Crystals that contain silicon: densities of states near the Fermi level

This entry holds the densities of states near the Fermi level of 9 crystals that contain silicon, as calculated with LDA in GPAW. The structures used here come from earlier relaxations with PBEsol. The mean atomic mass is not a calculated result. It follows directly from the formula.

```
crystal    structure  DOS within 0.2 eV of the Fermi level (states/eV per atom)  mean atomic mass (u)
Si3C             R3m                                                       0.23                  24.1
TaSi4C5         P3m1                                                       0.23                  35.3
NbSiC2          P3m1                                                       0.39                  36.3
Ti4Si3Ge        P2/m                                                       0.54                  43.5
V2CoNiSi2        R3m                                                       1.07                  45.9
LiZrSiAs      P4/nmm                                                       0.20                  50.3
SiSnC           C2/m                                                       0.10                  52.9
IrRu3Si4          Pm                                                       0.49                  76.0
Ta4Si3Ge        Pmmm                                                       0.42                 110.1
```

There is no clear link between mean atomic mass and density of states near the Fermi level in this set. Of all entries, V2CoNiSi2 shows the highest density of states near the Fermi level (1.07 states/eV per atom) and SiSnC the lowest (0.10 states/eV per atom). Among the 4 crystals that contain carbon, the mean density of states near the Fermi level is 0.24 states/eV per atom, compared with 0.54 states/eV per atom for the remaining ones.